For 7 crystals that contain sulfur, the density, Poisson's ratio and Debye temperature were computed with MACE using MACE-MPA-0. The values are collected in the table below.

| crystal | structure | density (g/cm³) | Poisson's ratio | elastic Debye temperature (K) |
|---|---|---|---|---|
| MgNb2S4 | Pnnm | 4.4 | 0.2392 | 447.5 |
| Ge2SeS | R-3m | 5.0 | 0.2856 | 306.3 |
| Zn4TeSeS2 | P3m1 | 4.7 | 0.3151 | 256.5 |
| Zn4Te2SeS | R3m | 5.0 | 0.3080 | 228.3 |
| Mg2ZnHgTe2S2 | Fmm2 | 4.6 | 0.3251 | 203.1 |
| Cd4Te2SeS | Pm | 5.3 | 0.3406 | 169.3 |
| Tl2SnBiAsS6 | P3 | 5.4 | 0.3117 | 150.4 |

A higher Debye temperature generally goes along with a lower density in this table. Counter to this trend, the Debye temperature of Ge2SeS (306.3 K) is higher than that of Mg2ZnHgTe2S2 (203.1 K), and yet the density of Ge2SeS (5.0 g/cm³) is higher than that of Mg2ZnHgTe2S2 (4.6 g/cm³). The density ranges from 4.4 g/cm³ for MgNb2S4 to 5.4 g/cm³ for Tl2SnBiAsS6.